For 9 crystals that contain molybdenum, I computed the density of states near the Fermi level and net spin moment per atom with Quantum ESPRESSO 7.5 at the PBE level, and the results are collected in the following table.

```
crystal  structure  DOS within 0.2 eV of the Fermi level (states/eV per atom)  net moment per atom (μB)
CoNi2Mo      F-43m                                                      1.173                      0.24
CrNi6Mo       Pmm2                                                      1.073                      0.21
Co6WMo       P-6m2                                                      0.712                      0.23
FeMo2         Fmmm                                                      0.689                      0.71
MnGa2Mo     P2_1/m                                                      0.593                      0.61
CrMoC2      P4/mmm                                                      0.524                      0.48
CrMoC2        R-3m                                                      0.508                      0.43
CrMoO6      P4/mmm                                                      0.482                      0.03
MoO2      P4_2/mnm                                                      0.303                      0.67
```

At 1.173 states/eV per atom, the density of states near the Fermi level of CoNi2Mo is the highest in the set. The lowest density of states near the Fermi level belongs to MoO2, with 0.303 states/eV per atom. In this table, the net spin moment per atom and the density of states near the Fermi level show no clear relation to each other.